## Results for crystals of space group Pmm2: volume per atom, density and formation energy

This memo collects calculated volume per atom, density and formation energy for 13 crystals of space group Pmm2. The calculations were run with PBE in Quantum ESPRESSO. As a rule, PBE produces slightly larger volumes than measured, and the densities come out correspondingly low.

```
crystal,volume per atom (Å³),density (g/cm³),formation energy (eV/atom)
Cd2Hg2Te3Se,35.047,6.442,-0.315
RbLaSeO,32.966,4.021,-1.992
InBBiP,23.413,6.482,0.214
Ta5NbPtIr,17.338,16.580,-0.446
Si2GeC,15.796,3.701,0.373
TiNbAl4CuRu,15.208,5.641,-0.310
Zr2SnPbO6,14.874,6.747,-2.426
KLaZr2O6,14.505,5.225,-3.198
ZrHClO,14.333,4.161,-1.271
MnCoPdPt,14.120,12.213,-0.137
PdIrSi2,14.070,10.469,-0.509
In2B2AsN3,13.913,5.493,0.126
LiAlSn2O6,12.617,4.834,-1.682
```

Of the crystals in the table, Cd2Hg2Te3Se has the largest volume per atom, at 35.047 Å³, and LiAlSn2O6 has the smallest, at 12.617 Å³. The formation energy does not follow the volume per atom in any clear way across this set. KLaZr2O6 and ZrHClO have nearly the same volume per atom (14.505 Å³ and 14.333 Å³), yet their values of formation energy differ clearly: -3.198 eV/atom and -1.271 eV/atom.